### Calculated minimum direct gap and electron affinity for films with (0001) faces

Listed below are the minimum direct gap and electron affinity of 11 films with (0001) faces, as calculated with HSE06 in VASP. The crystal structures had been relaxed with PBE before these calculations.

```
crystal        crystal structure                               film  minimum direct gap (eV)  electron affinity (eV)
Y2O3(0001)                  R-3c                              5.1 Å                     3.48                     1.2
K3P(0001)               P6_3/mmc                             20.3 Å                     0.82                     1.7
Al2O3(0001)                 R-3c                              4.4 Å                     4.85                     1.9
MgO(0001)               P6_3/mmc                              6.3 Å                     4.96                     1.9
Ge(0001)                P6_3/mmc                   10.0 Å, H-capped                     0.76                     4.0
Cu3AgO2(0001)               R-3m                              6.1 Å                     2.27                     4.1
GeO2(0001)                P3_121                              9.6 Å                     5.16                     4.5
SiO2(0001)                P3_221                              5.5 Å                     5.14                     4.5
Ge3N4(0001)               P6_3/m                              7.8 Å                     1.80                     4.9
Ge3Br(0001)                    –  10 Å, H-capped, Br at the surface                     0.60                     5.2
Sn3N4(0001)               P6_3/m                              6.9 Å                     1.20                     5.4
```

The largest minimum direct gap in the table belongs to GeO2(0001), with 5.16 eV, and the smallest to Ge3Br(0001), with 0.60 eV. Knowing the minimum direct gap of a crystal here does not tell you much about its electron affinity. Among the entries, 6 crystals contain oxygen. Their minimum direct gap averages 4.31 eV, and that of the other crystals 1.04 eV.